Computed ionisation energy, mean nearest-neighbour distance and band gap for films that contain phosphorus

The following table gives calculated ionisation energy, mean nearest-neighbour distance and band gap for 18 films that contain phosphorus. The calculations used LDA and were carried out in Quantum ESPRESSO.

| crystal | crystal structure | film | ionisation energy (eV) | mean nearest-neighbour distance (Å) | band gap (eV) |
|---|---|---|---|---|---|
| B2PN(11-20) | R3m | 5.8 Å | 5.517 | 1.563 | 1.04 |
| P3N5(100) | Imm2 | 5.2 Å | 6.948 | 1.568 | 1.72 |
| B5P3N2(110) | – | 8 Å, N at the surface | 5.274 | 1.729 | 0.43 |
| BP(110) | – | 8 Å, P at the surface | 5.823 | 1.905 | 0.38 |
| B5As2P3(110) | – | 8 Å, As at the surface | 5.420 | 1.917 | 0.32 |
| AlB3As2P2(11-20) | R3m | 3.4 Å | 5.769 | 1.938 | 1.34 |
| InBP2(11-20) | R3m | 7.2 Å | 5.214 | 2.067 | 0.51 |
| RuP4(001) | P-1 | 18.5 Å | 5.285 | 2.202 | 0.34 |
| ZnSiAsP(11-20) | R3m | 3.8 Å | 5.867 | 2.210 | 1.36 |
| Al2Ga3P5(010) | Cm | 7.7 Å | 5.677 | 2.314 | 1.15 |
| GaAlP2(100) | P-4m2 | 13.4 Å | 5.640 | 2.326 | 0.83 |
| Ga3AsP2(100) | I-4m2 | 7.7 Å | 5.316 | 2.331 | 0.92 |
| GaIn2P3(100) | Imm2 | 4.0 Å | 5.575 | 2.344 | 1.65 |
| Al2Ga3As2P3(11-20) | R3m | 7.8 Å | 5.511 | 2.345 | 1.05 |
| Al4As3P(10-10) | – | 14 Å, P at the surface | 5.627 | 2.378 | 1.48 |
| Al3In2As3P2(11-20) | R3m | 4.0 Å | 5.710 | 2.385 | 1.76 |
| InP(110) | zinc blende | 6.2 Å | 5.357 | 2.506 | 0.43 |
| K3P(0001) | P6_3/mmc | 19.4 Å | 2.289 | 3.209 | 0.27 |

No clear trend links ionisation energy to mean nearest-neighbour distance in this set of crystals. Of the crystals listed, K3P(0001) has the largest mean nearest-neighbour distance (3.209 Å) and B2PN(11-20) has the smallest mean nearest-neighbour distance (1.563 Å).